The following table gives calculated values of the mean nearest-neighbour distance and density for 10 crystals that contain oxygen. All calculations were carried out with HSE06 in the unnamed code.

| crystal | structure | mean nearest-neighbour distance (Å) | density (g/cm³) |
|---|---|---|---|
| Co2As2O7 | C2/m | 1.754 | 4.772 |
| Nb2O5 | C2/m | 1.842 | 4.535 |
| MnWO4 | P2/c | 1.876 | 7.219 |
| NaTaO3 | R3c | 2.032 | 7.058 |
| NbO2 | Pbca | 2.041 | 6.523 |
| ScAgO2 | R-3m | 2.085 | 5.540 |
| Y2O3 | R-3c | 2.232 | 5.181 |
| SrCaO2 | P-3m1 | 2.476 | 4.335 |
| BaSr2CaSb2O | I4mm | 2.821 | 4.646 |
| Ba6SiGeO2 | P4/mmm | 2.903 | 5.146 |

Among the crystals of the table, MnWO4 had the highest density, at 7.219 g/cm³, and SrCaO2 the lowest, at 4.335 g/cm³. Between the mean nearest-neighbour distance and the density, no clear relation could be made out for these crystals. For Nb2O5 and MnWO4, the mean nearest-neighbour distance was almost the same (1.842 Å and 1.876 Å), while the density was not (4.535 g/cm³ and 7.219 g/cm³).